### Calculated minimum direct gaps of crystals that contain lead

For 13 crystals that contain lead, the minimum direct gaps were calculated in VASP at the optB86b-vdW level and are listed below. Before these calculations, all structures were relaxed using PBE. No calculation is behind the mean atomic mass. It is fixed by the formula.

```
crystal            structure  minimum direct gap (eV)  mean atomic mass (u)
SnPb2S3               P2_1/m                    0.265                   105
ZnCdPb6Se8              P2/m                    0.462                   128
Pb4Te2SeS               Pmm2                    0.470                   149
Pb5TeS4                 R-3m                    0.546                   129
Pb6Te3Se2S                C2                    0.563                   151
Cs2PbO3               Cmc2_1                    1.453                    87
HfPb4O6                 R-3c                    1.727                   100
CsPbCl3     cubic perovskite                    2.210                    89
HfTi2Pb3O9             P-3m1                    2.279                    69
ZrHfPb2O6             P4/mmm                    2.343                    78
CsPbCl3                 Amm2                    2.377                    89
CsPbCl3               I4/mcm                    2.381                    89
PbSbPO6                 P312                    2.850                    51
```

Of all entries, PbSbPO6 has the largest minimum direct gap at 2.850 eV, while SnPb2S3 has the smallest at 0.265 eV. Mean atomic mass and minimum direct gap tend to move in opposite directions here, with some exceptions. Against the tendency, Pb6Te3Se2S shows a higher mean atomic mass than SnPb2S3 (151 u vs. 105 u), while its minimum direct gap is larger (0.563 eV vs. 0.265 eV). The same break in the pattern appears for CsPbCl3 (I4/mcm) and HfTi2Pb3O9. CsPbCl3 (I4/mcm)'s mean atomic mass is higher, at 89 u against 69 u, whereas CsPbCl3 (I4/mcm)'s minimum direct gap is larger, at 2.381 eV against 2.279 eV. Of the crystals in the table, 4 contain sulfur. Their mean minimum direct gap is 0.461 eV, compared with 2.009 eV for the remainder.

These results say nothing about whether each crystal can be made. Several of the candidates exist only on paper.